For 16 crystals with the spinel structure, the table gives lattice parameters a. Everything in it was computed with SevenNet-l3i5 in SevenNet. Mean atomic mass is just worked out from the formula, so it isn't a computed result like the other columns.

```
crystal	mean atomic mass (u)	a (Å)
Al2CoO4	25.3	8.1794
Co2SiO4	30.0	8.2145
AlFe2O4	29.0	8.3779
Co2GeO4	36.4	8.4158
Ga2CuO4	38.1	8.4368
MnRh2O4	46.4	8.7583
CdRh2O4	54.6	8.9296
MgIn2O4	45.4	9.0608
Na2WO4	42.0	9.2769
Mn2NiS4	42.4	9.6570
Cr2CuSe4	69.1	10.4030
ZnCr2Se4	69.3	10.6035
Al2CdSe4	68.9	10.9628
ZnIn2Se4	87.3	11.3097
Mn2ZnTe4	98.0	11.5353
In2CdSe4	94.0	11.5718
```

The largest lattice parameter a here belongs to In2CdSe4, at 11.5718 Å. The smallest lattice parameter a belongs to Al2CoO4, at 8.1794 Å. Going up in lattice parameter a, the mean atomic mass mostly goes up as well: a larger lattice parameter a tends to come with a higher mean atomic mass. Na2WO4 and MnRh2O4 go against it. The lattice parameter a of Na2WO4 is larger than that of MnRh2O4 (9.2769 Å and 8.7583 Å), but the mean atomic mass of Na2WO4 is lower: 42.0 u compared with 46.4 u.